Calculated band gaps for crystals that contain tantalum

The workflow computed band gaps for 10 crystals that contain tantalum. It used PBE as the method and Quantum ESPRESSO as the program. The results are collected in the following table. PBEsol was used for an earlier relaxation of the crystal structures. The chemical formula alone gives the mean atomic mass. It is listed for reference, not as a calculated result. Band gaps calculated with PBE are usually smaller than measured ones.

\begin{tabular}{lrrr}
\hline
crystal & structure & band gap (eV) & mean atomic mass (u) \\
\hline
Li4TaNb3O12 & R3 & 3.50 & 33.97 \\
TaAl3O7 & C222\_1 & 2.95 & 33.99 \\
Li4Ta3NbO12 & R3 & 3.63 & 42.78 \\
Li2Ta3NbAg2O12 & R3 & 2.11 & 52.87 \\
Ba2TaFeO6 & P4/mmm & 0.00 & 60.74 \\
BaSrTa2O6 & Fm-3m & 0.00 & 68.28 \\
TaNb3P4 & P3m1 & 0.00 & 72.95 \\
SrTaPbBiO6 & Amm2 & 1.49 & 78.07 \\
TiTa4VC4 & C2/m & 0.00 & 87.07 \\
TaNb & Cmmm & 0.00 & 136.93 \\
\hline
\end{tabular}

The data show an inverse tendency. A larger band gap generally comes with a lower mean atomic mass. SrTaPbBiO6 and Ba2TaFeO6 are an example of an exception. Although the band gap of SrTaPbBiO6 is larger, at 1.49 eV against 0.00 eV, its mean atomic mass is higher, at 78.07 u against 60.74 u.